## Table of interlayer binding energy, mean nearest-neighbour distance and minimum direct gap for sheets that contain selenium

Listed below are the interlayer binding energy, mean nearest-neighbour distance and minimum direct gap of 12 sheets that contain selenium. All values were calculated with PBE+D3(BJ) in VASP.

```
crystal	form	binding energy of the two layers (J/m²)	mean nearest-neighbour distance (Å)	minimum direct gap (eV)
ZnSnSe2	parallel, Se over a hollow	0.316	2.57	0.792
In2SeS	turned 180°, Se over a hollow	0.292	2.60	1.182
WSeS	turned 180°, S over W	0.551	2.45	1.211
PtTeSe	turned 180°, Te over Se	0.287	2.60	0.646
Sb2TeSe2	turned 180°, Se over Te	0.240	2.90	0.526
HfSeS	parallel, S over Se	0.269	2.58	1.543
SiSeS	turned 180°, Se over Si	0.340	2.37	1.139
Sb2Se3	turned 180°, Se over a deeper Se	0.389	2.83	0.373
BiSbSe3	turned 180°, Se over Sb	0.381	2.86	0.460
Sb2TeSeS	turned 180°, Te over Sb	0.383	2.85	0.459
Ga2SeS	turned 180°, S over Ga	0.288	2.41	1.789
WTeSe	turned 180°, Te over a hollow	0.517	2.61	0.949
```

In the table, the highest interlayer binding energy belongs to WSeS (0.551 J/m²) and the lowest interlayer binding energy to Sb2TeSe2 (0.240 J/m²). In this set, the minimum direct gap does not follow the interlayer binding energy in any clear way. In2SeS and Ga2SeS have nearly the same interlayer binding energy (0.292 J/m² and 0.288 J/m²) but clearly different values of minimum direct gap (1.182 eV and 1.789 eV).